The minimum direct gap, formation energy and density in this table were calculated for 20 crystals that contain hafnium with vdW-DF-cx. The calculations were run in SIESTA 5.4.2.

<table>
<tr><th>crystal</th><th>structure</th><th>minimum direct gap (eV)</th><th>formation energy (eV/atom)</th><th>density (g/cm³)</th></tr>
<tr><td>HfZn4Si2GeN8</td><td>P1</td><td>2.9</td><td>-0.97</td><td>6.2</td></tr>
<tr><td>HfBN2Cl</td><td>I-4m2</td><td>3.1</td><td>-1.46</td><td>6.3</td></tr>
<tr><td>HfS2</td><td>CdI2 type</td><td>1.8</td><td>-1.79</td><td>6.1</td></tr>
<tr><td>BaHfN2</td><td>P4/nmm</td><td>1.1</td><td>-1.81</td><td>8.1</td></tr>
<tr><td>HfTi3N4Cl4</td><td>Cmm2</td><td>0.8</td><td>-2.00</td><td>4.1</td></tr>
<tr><td>Na2HfSnO4</td><td>Cm</td><td>0.5</td><td>-2.07</td><td>5.4</td></tr>
<tr><td>HfCl4</td><td>P2/c</td><td>3.9</td><td>-2.12</td><td>4.0</td></tr>
<tr><td>HfWO5</td><td>I4mm</td><td>1.4</td><td>-2.70</td><td>5.5</td></tr>
<tr><td>HfPbO3</td><td>cubic perovskite</td><td>2.4</td><td>-2.76</td><td>10.2</td></tr>
<tr><td>Li2HfWO6</td><td>R3</td><td>3.1</td><td>-2.78</td><td>7.3</td></tr>
<tr><td>Ba2HfPbO6</td><td>P4/mmm</td><td>1.3</td><td>-2.79</td><td>8.2</td></tr>
<tr><td>SrHf2PbO6</td><td>P4/mmm</td><td>3.2</td><td>-3.21</td><td>8.9</td></tr>
<tr><td>BaSrHf2O6</td><td>P4/mmm</td><td>3.9</td><td>-3.65</td><td>7.9</td></tr>
<tr><td>ZrHfO4</td><td>Cmmm</td><td>3.5</td><td>-3.66</td><td>7.3</td></tr>
<tr><td>ZrHfO4</td><td>P2_1/c</td><td>3.6</td><td>-3.66</td><td>7.3</td></tr>
<tr><td>BaCaHf2O6</td><td>Amm2</td><td>4.0</td><td>-3.68</td><td>7.4</td></tr>
<tr><td>HfO2</td><td>rutile</td><td>3.8</td><td>-3.71</td><td>9.3</td></tr>
<tr><td>ZrHfO4</td><td>P-4m2</td><td>4.2</td><td>-3.71</td><td>8.3</td></tr>
<tr><td>ZrHfO4</td><td>I4_1/a</td><td>4.2</td><td>-3.71</td><td>8.3</td></tr>
<tr><td>BaSrHf2O6</td><td>Amm2</td><td>3.8</td><td>-3.75</td><td>7.9</td></tr>
</table>

Taken as a whole, the table shows a tendency for the formation energy to be lower in crystals whose minimum direct gap is larger. Not every pair follows the pattern. For HfBN2Cl and Ba2HfPbO6, the minimum direct gaps are 3.1 eV and 1.3 eV, so HfBN2Cl has the larger minimum direct gap, yet the formation energies are -1.46 eV/atom and -2.79 eV/atom, and the formation energy of HfBN2Cl is the higher one. The 4 crystals that contain zirconium have a mean minimum direct gap of 3.9 eV, and the others one of 2.6 eV.